Below are the substitution energy and distance to the site's neighbours of 9 phosphorus-doped crystals that contain germanium. Every value was computed with PBE using VASP 6.6.1.

<table>
<tr><th>crystal</th><th>crystal structure</th><th>defect</th><th>substitution energy (eV)</th><th>mean distance to neighbours (Å)</th></tr>
<tr><td>CdCu2GeS4</td><td>Pmn2_1</td><td>P-doped, cell of 32 atoms</td><td>1.12</td><td>2.323</td></tr>
<tr><td>Si4GeSnC4</td><td>P3m1</td><td>P-doped, cell of 30 atoms</td><td>0.72</td><td>2.265</td></tr>
<tr><td>Ge</td><td>diamond</td><td>P-doped, cell of 32 atoms</td><td>0.52</td><td>2.468</td></tr>
<tr><td>Si3Ge</td><td>P3m1</td><td>P-doped, cell of 36 atoms</td><td>0.46</td><td>2.388</td></tr>
<tr><td>Si3Ge2</td><td>Cm</td><td>P-doped, cell of 30 atoms</td><td>0.42</td><td>2.388</td></tr>
<tr><td>Si7Ge3</td><td>C2</td><td>P-doped, cell of 30 atoms</td><td>0.32</td><td>2.357</td></tr>
<tr><td>Si5Ge3</td><td>P3m1</td><td>P-doped, −3% biaxial strain in the (0001) plane, cell of 32 atoms</td><td>0.28</td><td>2.369</td></tr>
<tr><td>Si7Ge</td><td>P-4m2</td><td>P-doped, −3% biaxial strain in the (001) plane, cell of 32 atoms</td><td>0.15</td><td>2.339</td></tr>
<tr><td>Si4Ge2SnC3</td><td>R3m</td><td>P-doped, cell of 30 atoms</td><td>-0.78</td><td>2.266</td></tr>
</table>

P-doped Ge has the largest distance to the site's neighbours in the table, at 2.468 Å, while P-doped Si4GeSnC4 has the smallest distance to the site's neighbours, at 2.265 Å. There is no clear trend linking the substitution energy to the distance to the site's neighbours in this set.

The defects carry no charge, and atoms are exchanged with the pure elements when computing their energies.